**Calculated distance to the site's neighbours, change in volume per atom and maximum gap near the Fermi level of point defects in crystals that contain aluminium**

I calculated the distance to the site's neighbours, change in volume per atom and maximum gap near the Fermi level of 13 point defects in crystals that contain aluminium with PBEsol, using VASP 6.6.1, and put the results in the table below.

```
crystal     crystal structure                                                               defect  mean distance to neighbours (Å)  change in volume (%)  max. gap near the Fermi level (eV)
Al2O3                    R-3c                                           Ce-doped, cell of 40 atoms                             2.31                 4.728                                4.54
LuAl3O6                    R3                                           Hg-doped, cell of 40 atoms                             2.27                 2.363                                3.48
AlGa2N3                  P3m1                                                              4.17% C                             1.96                 0.525                                1.95
Al3Ga2InN6                 Cm                                            O-doped, cell of 36 atoms                             2.05                 0.439                                1.86
ZnAl2O4                spinel                                           Hg-doped, cell of 28 atoms                             2.22                 4.926                                1.83
AlGa2InP4               I-42m                                           Cd-doped, cell of 32 atoms                             2.52                -0.296                                1.36
AlAs              zinc blende                                           Te-doped, cell of 32 atoms                             2.72                 1.173                                1.13
AlInS3                    R-3                                           Si-doped, cell of 30 atoms                             2.37                 0.138                                0.96
Al2Ga3As5                 R3m                                            P-doped, cell of 30 atoms                             2.38                -0.805                                0.84
AlGa4As5                  I-4                                           Sn-doped, cell of 30 atoms                             2.57                 1.722                                0.52
Al2SbAs                   R3m                                                             6.25% Si                             2.42                -0.897                                0.43
Sc3AlN4                  Pmmm  O-doped, +0.75% biaxial strain in the (100) plane, cell of 32 atoms                             2.24                -0.338                                0.33
AlIn3As4                P-43m                                           Si-doped, cell of 32 atoms                             2.53                -0.132                                0.22
```

The maximum gap near the Fermi level ranges from 0.22 eV for Si-doped AlIn3As4 up to 4.54 eV for Ce-doped Al2O3. As a rough trend, the entries with a larger change in volume per atom also have a larger maximum gap near the Fermi level. I'd point to Sn-doped AlGa4As5 and Cd-doped AlGa2InP4 as one exception. The change in volume per atom is 1.722 % for Sn-doped AlGa4As5 and -0.296 % for Cd-doped AlGa2InP4, while the maximum gap near the Fermi level is 0.52 eV for Sn-doped AlGa4As5 and 1.36 eV for Cd-doped AlGa2InP4, so the maximum gap near the Fermi level of Sn-doped AlGa4As5 is smaller despite its larger change in volume per atom.